Crystals that contain scandium compared by density and volume per atom

UPET calculations at the PET-OMat-S level gave the density and volume per atom of the 9 crystals that contain scandium listed here. The column for mean atomic mass is derived from the formula alone.

| crystal | mean atomic mass (u) | density (g/cm³) | volume per atom (Å³) |
|---|---|---|---|
| SrScCu10 (P6/mmm) | 64.00 | 7.10 | 14.977 |
| ScZr2AgO6 (I-42m) | 43.13 | 5.57 | 12.849 |
| Sc4AlIn2N7 (Imm2) | 38.18 | 5.48 | 11.568 |
| ScInO3 (I4/mcm) | 41.55 | 5.28 | 13.074 |
| Sc2AlGaN4 (P2/m) | 30.33 | 4.88 | 10.324 |
| Y2Sc2AlN5 (I4mm) | 36.47 | 4.84 | 12.509 |
| Sc2Ge2Te3S2 (Cm) | 75.79 | 4.75 | 26.506 |
| CuScO2 (P6_3/mmc) | 35.12 | 4.47 | 13.061 |
| Sc2BeP2Te (P-6m2) | 48.08 | 3.30 | 24.207 |

Where the volume per atom is larger, the mean atomic mass is mostly higher as well. CuScO2 runs against this: its volume per atom is larger than that of Sc4AlIn2N7 (13.061 Å³ against 11.568 Å³), but its mean atomic mass is lower (35.12 u against 38.18 u). Sc2Ge2Te3S2 has the largest volume per atom in the table (26.506 Å³), and Sc2AlGaN4 has the smallest (10.324 Å³).